The following table holds 16 crystals of space group R3m. For each of them the transverse speed of sound, elastic constant C44, estimated Vickers hardness and mean nearest-neighbour distance were calculated with PET-OMat-S, and the program used was UPET.

| crystal | transverse speed of sound (km/s) | C44 (GPa) | estimated Vickers hardness (GPa) | mean nearest-neighbour distance (Å) |
|---|---|---|---|---|
| Al5Ga2N7 | 5.42 | 102.58 | 17.88 | 1.9108 |
| Ga4InP5 | 3.24 | 38.92 | 6.59 | 2.3961 |
| Ga2AsP | 3.06 | 38.34 | 6.45 | 2.4111 |
| Al2AsP | 3.78 | 37.87 | 6.45 | 2.4098 |
| AlGa6As4P3 | 3.08 | 37.39 | 6.34 | 2.4257 |
| Ga3In4P7 | 2.87 | 31.93 | 5.42 | 2.4585 |
| Al2In3P5 | 3.06 | 32.04 | 5.40 | 2.4531 |
| Ga7Sb3P4 | 2.70 | 30.94 | 5.16 | 2.4565 |
| GaInSbP | 2.42 | 24.94 | 4.41 | 2.5585 |
| AlIn4As3P2 | 2.48 | 25.81 | 4.41 | 2.5727 |
| Ga7Sb6P | 2.37 | 25.77 | 4.39 | 2.6199 |
| Ga3In4As7 | 2.32 | 24.85 | 4.23 | 2.5658 |
| In4As3P | 2.29 | 23.53 | 4.08 | 2.6411 |
| AlIn6Sb3As4 | 2.06 | 19.69 | 3.32 | 2.6982 |
| GaIn3Sb4 | 1.84 | 15.90 | 2.73 | 2.8053 |
| GaIn7Sb7As | 1.79 | 14.70 | 2.58 | 2.8019 |

Of all the crystals in the table, Al5Ga2N7 has the highest transverse speed of sound, 5.42 km/s, and GaIn7Sb7As the lowest, 1.79 km/s. If we compare two crystals, the one with the higher transverse speed of sound will in most cases also have the higher estimated Vickers hardness.

AlGa6As4P3 and Ga2AsP go against this. Although AlGa6As4P3 has the higher transverse speed of sound of the two (3.08 km/s and 3.06 km/s), its estimated Vickers hardness of 6.34 GPa is lower than the 6.45 GPa of Ga2AsP. If we take the 10 crystals that contain indium, their transverse speed of sound averages 2.44 km/s. For the rest of the table the average is 3.40 km/s.